For 14 single layers, the table gives the band gap, electron affinity and ionisation energy. The calculations used PBE0@PBE as implemented in GPAW 26.7.0. We took the structures from earlier relaxations with rev-vdW-DF2.

\begin{tabular}{lrrr}
\hline
crystal & band gap (eV) & electron affinity (eV) & ionisation energy (eV) \\
\hline
Sb2Se3 & 2.008 & 3.88 & 5.884 \\
GeSnBi4Te8 & 1.609 & 3.84 & 5.449 \\
SnPbBr4 & 3.805 & 3.61 & 7.412 \\
AlPN2 & 3.514 & 3.38 & 6.894 \\
GeSnO2 & 3.220 & 3.36 & 6.579 \\
GeSnTe2 & 1.688 & 3.30 & 4.986 \\
GaSe & 3.475 & 3.16 & 6.633 \\
PbSe & 2.561 & 2.64 & 5.205 \\
InI & 3.583 & 2.04 & 5.622 \\
InBr & 3.933 & 1.92 & 5.849 \\
SiC & 4.015 & 1.83 & 5.850 \\
PbSeO3 & 5.614 & 1.59 & 7.202 \\
ZrSnF6 & 7.078 & 1.05 & 8.127 \\
BN & 6.334 & 0.69 & 7.019 \\
\hline
\end{tabular}

In general, a larger electron affinity goes with a smaller band gap, with some exceptions. An exception is SnPbBr4. Its electron affinity is larger than that of PbSe (3.61 eV against 2.64 eV), but its band gap is larger: 3.805 eV against 2.561 eV. Of all entries, Sb2Se3 has the largest electron affinity (3.88 eV). BN has the smallest (0.69 eV). Crystals that contain germanium (3 of them) have a mean electron affinity of 3.50 eV, compared with 2.34 eV for the others.